For 9 films that contain silicon I ran r2SCAN calculations in VASP 6.6.1. The table shows the resulting electron affinity and minimum direct gap. The structures were relaxed beforehand with PBE, not with the method used for these values.

```
crystal        crystal structure                    film  electron affinity (eV)  minimum direct gap (eV)
SiGeO4(010)             P2_12_12                   9.4 Å                     4.1                     3.70
Si4GeSn(010)                Imm2         8.1 Å, H-capped                     3.6                     1.10
SiS2(110)                  I-42d                  12.0 Å                     4.3                     2.82
Si3Ge(001)                  C2/m        20.0 Å, H-capped                     3.8                     1.23
Si3GeC2(100)                Imm2                   6.5 Å                     4.8                     0.74
SiO2(110)                    I-4                   6.3 Å                     4.5                     3.98
Si2SeO3(0001)                  –  7 Å, Se at the surface                     4.0                     2.79
TiSiO4(100)                 Cmmm                  12.6 Å                     6.2                     1.73
SiSn(100)                   Pmm2         6.4 Å, H-capped                     3.3                     1.59
```

Of all the entries, SiO2(110) comes out with the largest minimum direct gap (3.98 eV), while the smallest minimum direct gap belongs to Si3GeC2(100) (0.74 eV). The minimum direct gap tells you little about the electron affinity in this table. I don't see a consistent pattern. I get a mean minimum direct gap of 3.05 eV for the 4 crystals that contain oxygen and 1.50 eV for all others.